Calculated volume per atom, elastic constant C12 and minimum optical phonon frequency for crystals of space group R-3m

What follows is a table of 11 crystals of space group R-3m. The volume per atom, elastic constant C12 and minimum optical phonon frequency in it were calculated at the MACE-MPA-0 level with MACE.

```
crystal,volume per atom (Å³),C12 (GPa),min. optical phonon at Γ (cm⁻¹)
Li4AlAgPt2,13.845,64,55
AuSbO2,17.680,54,-104
TaNbIn2Fe4,14.836,117,110
Mg5TeS4,19.320,41,60
AlInBi2,28.966,28,44
CaLi4HgSn2,20.984,13,27
Sc2Hf2InN5,13.524,103,36
Sc3Zn2InO8,12.493,110,90
Pb2SO,22.227,75,-124
Hf3V2N5,10.526,163,66
YSc2AlN4,11.562,122,125
```

As a rough rule, crystals with a higher elastic constant C12 here tend to have a smaller volume per atom, though not in every case. For TaNbIn2Fe4 and Sc2Hf2InN5, the elastic constant C12 is 117 GPa and 103 GPa, and the volume per atom is 14.836 Å³ and 13.524 Å³. Here the crystal with the higher elastic constant C12 has the larger volume per atom, against the tendency. We see the same kind of exception with Pb2SO and AuSbO2. Although the elastic constant C12 of Pb2SO is higher (75 GPa against 54 GPa), its volume per atom is larger: 22.227 Å³ for Pb2SO versus 17.680 Å³ for AuSbO2. Splitting the table helps here: 3 crystals contain nitrogen, with a mean elastic constant C12 of 129 GPa, while the others average 63 GPa. A quick word on the table: negative phonon frequencies are really imaginary frequencies, written with a minus sign by convention. Any such mode means that the structure isn't stable in this form. Not every crystal in this list can necessarily be made. Calculations of this kind cannot show that, and some of the entries exist only on paper.